Band gap, electron affinity and ionisation energy for films that contain oxygen

8 films that contain oxygen, band gap, electron affinity and ionisation energy. All values calculated with TM in VASP. Structures: relaxed with HSE06 prior to these calculations.

```
crystal	crystal structure	film	band gap (eV)	electron affinity (eV)	ionisation energy (eV)
SrTa2O6(10-11)	P-31m	10.4 Å	4.34	2.8	7.09
HfO2(110)	P2_1/c	7.2 Å	3.24	2.8	6.07
CaSnO3(10-11)	R-3	13.6 Å	1.89	3.2	5.05
ScZrTaO6(100)	P4_2nm	4.8 Å	3.99	3.7	7.68
NbGaO4(001)	P2/c	7.4 Å	2.82	3.9	6.74
ZnSiO3(11-20)	R-3	9.5 Å	3.04	4.1	7.12
GaBiTeO6(11-20)	P312	10.4 Å	2.41	4.6	6.98
Ga2O3(010)	Pbcn	7.5 Å	1.15	5.4	6.59
```

As a tendency, band gap is smaller in crystals whose electron affinity is larger. Against the tendency: electron affinity 4.1 eV for ZnSiO3(11-20) and 3.2 eV for CaSnO3(10-11), band gap 3.04 eV and 1.89 eV. The band gap of ZnSiO3(11-20) is thus larger despite its larger electron affinity.